# Crystals that contain palladium: mean nearest-neighbour distance and elastic constant C13

Here you will find 13 crystals that contain palladium with their mean nearest-neighbour distance and elastic constant C13, each value calculated using EAM as implemented in LAMMPS.

| crystal | mean nearest-neighbour distance (Å) | C13 (GPa) |
|---|---|---|
| Fe12PdPt3 (I4/mmm) | 2.565 | 144 |
| CoNi2Pd2 (I4mm) | 2.574 | 143 |
| TaPd8 (I4/mmm) | 2.758 | 168 |
| Fe5Co4Pd (P4/m) | 2.461 | 168 |
| Fe3NiPdPt (P3m1) | 2.444 | 134 |
| Ni2AuPd (I-4m2) | 2.663 | 128 |
| CoNi2Pd (I-4m2) | 2.577 | 139 |
| NiPd (P4/nmm) | 2.552 | 143 |
| Fe3Pd (P-6m2) | 2.570 | 73 |
| CoNi2Pd (P3m1) | 2.516 | 92 |
| FeCoNiPd (P4mm) | 2.474 | 159 |
| Fe3Pd2Pt (P4/mmm) | 2.628 | 166 |
| Fe4Pd3 (R-3m) | 2.590 | 95 |

The mean nearest-neighbour distance spans a range from 2.444 Å for Fe3NiPdPt up to 2.758 Å for TaPd8, which mark the smallest and largest values in the set. The elastic constant C13 does not appear to depend in any clear way on the mean nearest-neighbour distance for these crystals. Although the mean nearest-neighbour distance of CoNi2Pd (I-4m2) (2.577 Å) nearly matches that of Fe3Pd (2.570 Å), the elastic constant C13 of CoNi2Pd (I-4m2) is 139 GPa, well away from the 73 GPa of Fe3Pd.